# Distance to the site's neighbours and maximum atomic spin moment of phosphorus-doped crystals that contain oxygen

Each row holds one of 14 phosphorus-doped crystals that contain oxygen, with its distance to the site's neighbours and maximum atomic spin moment as calculated by HSE06 in the unnamed code.

| crystal | crystal structure | defect | mean distance to neighbours (Å) | max. spin moment of an atom (μB) |
|---|---|---|---|---|
| LiC2O2 | C2/m | P-doped, cell of 50 atoms | 1.51 | 0.12 |
| TiZnO3 | R3c | P-doped, cell of 40 atoms | 2.36 | 0.40 |
| BaWO4 | I4_1/a | P-doped, cell of 24 atoms | 2.27 | 0.41 |
| CaGe2O5 | Pbam | P-doped, cell of 32 atoms | 2.22 | 0.43 |
| LiNbO3 | R-3 | P-doped, cell of 40 atoms | 2.60 | 0.45 |
| Ga4GeO8 | C2/m | P-doped, cell of 39 atoms | 2.28 | 0.45 |
| TiO2 | I4_1/amd | P-doped, cell of 30 atoms | 2.36 | 0.46 |
| Ba2SnO4 | I4/mmm | P-doped, cell of 35 atoms | 2.41 | 0.47 |
| MoBi6O12 | R-3 | P-doped, cell of 38 atoms | 2.62 | 0.50 |
| CaTa4O11 | P6_322 | P-doped, cell of 32 atoms | 2.53 | 0.53 |
| Sr3MoO6 | P2_1/c | P-doped, cell of 40 atoms | 1.70 | 0.56 |
| BaNi2As2O8 | R-3 | P-doped, cell of 52 atoms | 1.55 | 1.75 |
| BiFeO3 | R3c | P-doped, cell of 40 atoms | 2.26 | 4.08 |
| GdTaO4 | C2/c | P-doped, cell of 24 atoms | 2.44 | 6.95 |

At 6.95 μB, the maximum atomic spin moment of P-doped GdTaO4 is the largest in the table. P-doped LiC2O2 sits at the other end with 0.12 μB. Across these crystals, the maximum atomic spin moment and the distance to the site's neighbours do not relate in any obvious pattern.